**Data brief: volume per atom, formation energy and minimum direct gap of crystals that contain zirconium**

The table lists the volume per atom, formation energy and minimum direct gap of 11 crystals that contain zirconium, calculated with PBE in SIESTA. The mean atomic mass is fixed by the formula and does not depend on the calculations.

| crystal | structure | volume per atom (Å³) | formation energy (eV/atom) | minimum direct gap (eV) | mean atomic mass (u) |
|---|---|---|---|---|---|
| Cs4ZrSnI12 | R-3m | 46.8 | -1.443 | 0.4 | 125.8 |
| Zr3HfSe8 | I-42m | 24.7 | -1.121 | 0.7 | 90.3 |
| Mg2ZrHfO6 | P4/mmm | 13.7 | -2.633 | 0.7 | 41.4 |
| Zr3HfS8 | C2/c | 21.0 | -1.531 | 1.0 | 59.1 |
| ZrSn3O8 | I-42m | 12.0 | -1.944 | 1.5 | 47.9 |
| ZrSnPb2O6 | P4mm | 14.8 | -1.936 | 2.3 | 72.0 |
| Sr2ZrTiO6 | P4/mmm | 13.4 | -3.324 | 2.4 | 41.0 |
| ZrHfPb2O6 | P4mm | 14.8 | -2.570 | 2.6 | 78.0 |
| BaSrZr2O6 | Fm-3m | 14.9 | -3.400 | 3.1 | 50.3 |
| ZrHf3O8 | P-4m2 | 11.4 | -3.507 | 4.2 | 62.9 |
| ZrHf2O6 | C222 | 24.9 | -3.277 | 4.6 | 60.5 |

Where the formation energy is higher, the minimum direct gap is mostly smaller. ZrSnPb2O6 and Mg2ZrHfO6 run against this: ZrSnPb2O6 has the higher formation energy (-1.936 eV/atom against -2.633 eV/atom), yet its minimum direct gap is larger, 2.3 eV against 0.7 eV. Similarly, ZrHf2O6 has a higher formation energy than BaSrZr2O6, at -3.277 eV/atom compared with -3.400 eV/atom, while its minimum direct gap is larger, at 4.6 eV compared with 3.1 eV. The largest minimum direct gap belongs to ZrHf2O6 and the smallest minimum direct gap to Cs4ZrSnI12. Sr2ZrTiO6 and ZrHf2O6 have nearly the same formation energy (-3.324 eV/atom and -3.277 eV/atom) but clearly different minimum direct gap: 2.4 eV against 4.6 eV. The mean minimum direct gap is 2.7 eV over the 8 crystals that contain oxygen and 0.7 eV over the remainder. With PBE, volumes typically exceed measured values by a small margin, and densities are correspondingly slightly low. Such calculations cannot confirm that all of these crystals can be made. Some have so far existed only on paper.